9 crystals that contain germanium were calculated with PBEsol in Quantum ESPRESSO 7.5. The table gives their formation energy and band gap. As is usual for PBEsol, these band gaps are likely smaller than the measured ones.

```json
[
  {"crystal": "SiGeSn2 (P-4m2)", "formation energy (eV/atom)": 0.0898, "band gap (eV)": 0.00},
  {"crystal": "ZrTiGe2O6 (Pmm2)", "formation energy (eV/atom)": -2.2850, "band gap (eV)": 1.49},
  {"crystal": "Si3Ge3Sn4 (R3m)", "formation energy (eV/atom)": 0.1260, "band gap (eV)": 0.00},
  {"crystal": "Hf2SiGeO8 (Fmm2)", "formation energy (eV/atom)": -2.7352, "band gap (eV)": 4.33},
  {"crystal": "Ba2SiGeO6 (P2_1)", "formation energy (eV/atom)": -2.6822, "band gap (eV)": 3.97},
  {"crystal": "Ag4GeSe2S2 (P-42_1m)", "formation energy (eV/atom)": -0.0531, "band gap (eV)": 0.00},
  {"crystal": "HfGeO4 (I-4m2)", "formation energy (eV/atom)": -2.5856, "band gap (eV)": 2.93},
  {"crystal": "TiSi2GeO8 (P3m1)", "formation energy (eV/atom)": -2.5393, "band gap (eV)": 4.49},
  {"crystal": "Hf3Ti2Ge3 (P6_3/mcm)", "formation energy (eV/atom)": -0.8292, "band gap (eV)": 0.00}
]
```

Averaged over the 5 crystals that contain oxygen, the band gap is 3.44 eV. The remaining entries average 0.00 eV. Where the formation energy is higher, the band gap is usually smaller. Counterexample: TiSi2GeO8, formation energy −2.5393 eV/atom, band gap 4.49 eV, against Ba2SiGeO6, formation energy −2.6822 eV/atom, band gap 3.97 eV. The formation energy is higher for TiSi2GeO8, the band gap larger.